**Exercise: defect formation energy and maximum gap near the Fermi level for a set of point defects in crystals that contain tungsten**

Using GPAW 26.7.0 with PBE, the defect formation energy and maximum gap near the Fermi level were calculated for each of 9 point defects in crystals that contain tungsten, and the table records the results.

| crystal | crystal structure | defect | defect formation energy (eV) | max. gap near the Fermi level (eV) |
|---|---|---|---|---|
| WMoS4 | – | Mo-on-W antisite, sheet, cell of 36 atoms | −0.17 | 1.7 |
| WTeO6 | R-3 | W-on-Te antisite, +1% biaxial strain in the (0001) plane, cell of 32 atoms | −5.32 | 1.6 |
| WTeSe | – | Te-on-Se antisite, sheet, cell of 36 atoms | 0.62 | 1.4 |
| NbReWS6 | – | S vacancy (next to 2 Nb and 1 W), sheet, cell of 26 atoms | 2.75 | 1.0 |
| WTe2 | – | W-on-Te antisite, sheet, cell of 36 atoms | 4.83 | 0.8 |
| WSe2 | – | W-on-Se antisite, sheet, cell of 36 atoms | 5.40 | 0.8 |
| WS2 | – | W-on-S antisite, sheet, cell of 36 atoms | 9.24 | 0.7 |
| WO3 | ReO3 type | F interstitial, cell of 33 atoms | 1.15 | 0.6 |
| WMoO6 | P4mm | O vacancy (next to 1 W), −1.5% biaxial strain in the (001) plane, cell of 31 atoms | 3.05 | 0.4 |

On the whole, the defect formation energy was lower where the maximum gap near the Fermi level was larger. This did not hold for the W-on-Te antisite in WTe2 and the F interstitial in WO3. Although the maximum gap near the Fermi level was larger for the W-on-Te antisite in WTe2 (0.8 eV) than for the F interstitial in WO3 (0.6 eV), the defect formation energy of the W-on-Te antisite in WTe2 (4.83 eV) was higher than that of the F interstitial in WO3 (1.15 eV).

The maximum gap near the Fermi level was largest for the Mo-on-W antisite in WMoS4 and smallest for the O vacancy in WMoO6, with values of 1.7 eV and 0.4 eV. For the 3 entries that contain tellurium, the mean maximum gap near the Fermi level came to 1.3 eV, whereas the other entries gave 0.9 eV. All defects were taken as neutral. Their energies referred to atoms exchanged with the pure elements.